Minimum direct gap and effective electron mass across crystals that contain carbon

Below you'll find minimum direct gap and effective electron mass for 8 crystals that contain carbon. These are calculated values. I used VASP with LDA. Before these runs, the structures were relaxed with a different method, HSE06+D3. The mean atomic mass only depends on the formula. It isn't one of the calculated values.

```
crystal	structure	mean atomic mass (u)	minimum direct gap (eV)	electron mass (mₑ)
CdH6C2	P2_1/c	16	3.74	0.902
TeH5C5N3	P-1	17	1.16	1.394
TeH4CN2	Pnma	21	2.67	1.151
PH2C8OF3	P-1	13	1.68	3.514
H5C5N3O	P-1	9	2.17	2.233
H4CSN2	Pnma	10	3.29	1.373
H15C14SO	P-1	7	0.86	2.380
PH2SeC8F3	P-1	18	1.62	4.225
```

Minimum direct gap and effective electron mass tend to go opposite ways. Where the minimum direct gap is larger, the effective electron mass is usually smaller. It doesn't hold for every pair. PH2C8OF3 has a minimum direct gap of 1.68 eV and TeH5C5N3 one of 1.16 eV. Still, the effective electron mass of PH2C8OF3 (3.514 mₑ) is larger than that of TeH5C5N3 (1.394 mₑ). The mean effective electron mass is 1.538 mₑ for the 4 crystals that contain nitrogen. For all others it is 2.755 mₑ.